Computed longitudinal speed of sound and density for crystals of four elements

The longitudinal speed of sound and density in this table came from PET-OMat-S calculations run in UPET, one for each of the 6 crystals of four elements.

```
crystal,longitudinal speed of sound (km/s),density (g/cm³)
Al4NiCu2Pt (Pmm2),5.120,7.59
LaZnCo2Ni2 (Ama2),4.680,8.14
MnFeNi5Pt (Immm),5.368,10.48
Hf2Nb2CN3 (Pm),6.484,10.71
NiPtIr2Si4 (Pm),5.317,10.97
CrW2MoC4 (Cm),7.538,11.68
```

We saw longitudinal speed of sound follow density in the main, so that a higher density usually went with a higher longitudinal speed of sound. An exception we marked was LaZnCo2Ni2. Its density of 8.14 g/cm³ was higher than the 7.59 g/cm³ of Al4NiCu2Pt, but its longitudinal speed of sound of 4.680 km/s came out lower than the 5.120 km/s of Al4NiCu2Pt. Looking down the longitudinal speed of sound column, CrW2MoC4 came out on top with 7.538 km/s, while LaZnCo2Ni2 was at the other end with 4.680 km/s.

Calculations like these did not tell us whether all of these crystals can be made, and some of them exist only on paper.